Computed change in volume per atom, substitution energy and distance to the site's neighbours of indium-doped crystals

For 9 indium-doped crystals, we calculated the change in volume per atom, substitution energy and distance to the site's neighbours with PBEsol, using VASP. The results are given below.

| crystal | crystal structure | defect | change in volume (%) | substitution energy (eV) | mean distance to neighbours (Å) |
|---|---|---|---|---|---|
| MgSc6CdC2 | Fm-3m | In-doped, cell of 40 atoms | -0.578 | -2.07 | 3.164 |
| Al4B3As6N | Cm | In-doped, cell of 42 atoms | 3.569 | -0.69 | 2.579 |
| Ge2Sb2Te5 | Cm | In-doped, cell of 36 atoms | 0.116 | -0.34 | 3.036 |
| GaAl3As4 | P-43m | In-doped, cell of 32 atoms | 1.302 | 0.27 | 2.608 |
| NiSi3P4 | I-42m | In-doped, cell of 32 atoms | 2.220 | 0.75 | 2.473 |
| VMn | CsCl type | In-doped, cell of 32 atoms | 1.881 | 2.11 | 2.574 |
| CoSi | P2_13 | In-doped, cell of 32 atoms | 2.847 | 2.79 | 2.623 |
| TiN | rock salt | In-doped, cell of 32 atoms | 2.444 | 6.10 | 2.188 |
| BaSrTi2O6 | P4mm | In-doped, cell of 40 atoms | 2.706 | 6.82 | 2.117 |

Of the crystals in the table, In-doped BaSrTi2O6 has the highest substitution energy (6.82 eV) and In-doped MgSc6CdC2 the lowest substitution energy (-2.07 eV). Where the distance to the site's neighbours is larger, the substitution energy is usually lower. Compared with In-doped Al4B3As6N, In-doped CoSi has a larger distance to the site's neighbours (2.623 Å against 2.579 Å) but a higher substitution energy (2.79 eV against -0.69 eV), contrary to the trend.

All defects are treated as neutral, with energies given for atoms exchanged with the pure elements.